Computed values of density of states near the Fermi level, maximum shift of a host atom and defect formation energy across point defects in crystals that contain silicon

The following table contains 9 point defects in crystals that contain silicon. For each, the density of states near the Fermi level, maximum shift of a host atom and defect formation energy were computed with PBEsol in VASP.

\begin{tabular}{lrrrrr}
\hline
crystal & crystal structure & defect & DOS within 0.4 eV of the Fermi level (states/eV per atom) & max. shift of a host atom (Å) & defect formation energy (eV) \\
\hline
Si2GeSnC2 & P3m1 & Si vacancy (4-fold site), cell of 23 atoms & 0.197 & 0.410 & 1.0 \\
SiSn & R3m & Si-on-Sn antisite (site 3 of 5), cell of 30 atoms & 0.112 & 0.218 & 0.1 \\
TiTaSi4 & Amm2 & Ta-on-Si antisite (site 3 of 4), cell of 30 atoms & 0.403 & 0.208 & 1.5 \\
ZrPtSi2 & Pmn2\_1 & Pt-on-Zr antisite, cell of 32 atoms & 0.360 & 0.206 & 2.3 \\
Ti2NiPdSi4 & Pm & Pd-on-Si antisite (next to 2 Ni, 1 Pd, 3 Si and 4 Ti), cell of 32 atoms & 0.456 & 0.160 & 0.3 \\
NiSi & Pnma & Si-on-Ni antisite, cell of 32 atoms & 0.332 & 0.154 & 1.6 \\
CoSi2 & fluorite & Si-on-Co antisite, cell of 24 atoms & 0.248 & 0.144 & 3.2 \\
ZrTi3Si3Ge & Pm & Ti vacancy (site 1 of 3), cell of 31 atoms & 0.474 & 0.136 & 3.3 \\
YSi2 & P6/mmm & C interstitial, cell of 25 atoms & 0.463 & 0.129 & 1.7 \\
\hline
\end{tabular}

As a rule, the crystals whose defect formation energy is higher are those whose maximum shift of a host atom is smaller. The tendency is not without exceptions. One departure from the trend concerns the Ta-on-Si antisite in TiTaSi4 and the Pd-on-Si antisite in Ti2NiPdSi4. With a defect formation energy of 1.5 eV, the Ta-on-Si antisite in TiTaSi4 lies above the Pd-on-Si antisite in Ti2NiPdSi4 at 0.3 eV, but its maximum shift of a host atom, 0.208 Å, is larger than that of the Pd-on-Si antisite in Ti2NiPdSi4, 0.160 Å. At the two ends of the range in maximum shift of a host atom are the C interstitial in YSi2, with 0.129 Å, and the Si vacancy in Si2GeSnC2, with 0.410 Å.

Energies are reported for neutral defects, taking the pure elements as the reservoirs for exchanged atoms.